Using PBEsol in GPAW, we calculated the maximum gap near the Fermi level and maximum atomic spin moment of 8 point defects in crystals that contain vanadium, and the results are listed below.

| crystal | crystal structure | defect | max. gap near the Fermi level (eV) | max. spin moment of an atom (μB) |
|---|---|---|---|---|
| V2Pb3O8 | C2 | Bi-doped, cell of 26 atoms | 2.519 | 0.23 |
| VTl3Se4 | I-43m | P-doped, cell of 32 atoms | 1.139 | 0.13 |
| VAlSe4 | I-4 | V-on-Al antisite, +1.2% biaxial strain in the (001) plane, cell of 30 atoms | 0.262 | 0.90 |
| HfTi2VO8 | Pm | Fe-doped, cell of 24 atoms | 1.022 | 3.83 |
| Li2VCuS4 | P-42m | Mo-doped, cell of 32 atoms | 1.131 | 0.51 |
| Rb4VGaF12 | P-3m1 | F vacancy (1-fold site), cell of 35 atoms | 1.478 | 0.78 |
| Na3VO4 | I-42m | Sn-doped, +2.4% biaxial strain in the (001) plane, cell of 32 atoms | 3.400 | 0.10 |
| MgV2O6 | C2/m | V vacancy, cell of 26 atoms | 1.450 | 0.59 |

For maximum atomic spin moment, the extremes are Fe-doped HfTi2VO8 (3.83 μB), with the largest value, and Sn-doped Na3VO4 (0.10 μB), with the smallest value. Crystals with a larger maximum atomic spin moment tend to have a smaller maximum gap near the Fermi level, though there are exceptions. Counterexample: the F vacancy in Rb4VGaF12, maximum atomic spin moment 0.78 μB, maximum gap near the Fermi level 1.478 eV, against P-doped VTl3Se4, maximum atomic spin moment 0.13 μB, maximum gap near the Fermi level 1.139 eV. The maximum atomic spin moment is larger for the F vacancy in Rb4VGaF12, the maximum gap near the Fermi level larger.